**Results for crystals that contain selenium: formation energy and volume per atom**

The formation energy and volume per atom shown here for 7 crystals that contain selenium come from PBE+D3(BJ) calculations run in VASP.

```
crystal,structure,formation energy (eV/atom),volume per atom (Å³)
Mo4Se5S3,Cm,-0.800,18.8
Mo4Te3Se3S2,Pm,-0.476,20.9
CuSbSe2,Pmn2_1,-0.034,21.1
ZrHfSe2S2,P-3m1,-1.510,22.9
Hf4TiSe10,C2/m,-1.283,23.5
Sc4SbAs3Te4Se8,R3m,-0.753,24.6
Bi2AsSe3,P3m1,-0.256,26.7
```

The formation energy ranges from −1.510 eV/atom for ZrHfSe2S2 up to −0.034 eV/atom for CuSbSe2. For this set, the volume per atom and the formation energy look largely unrelated.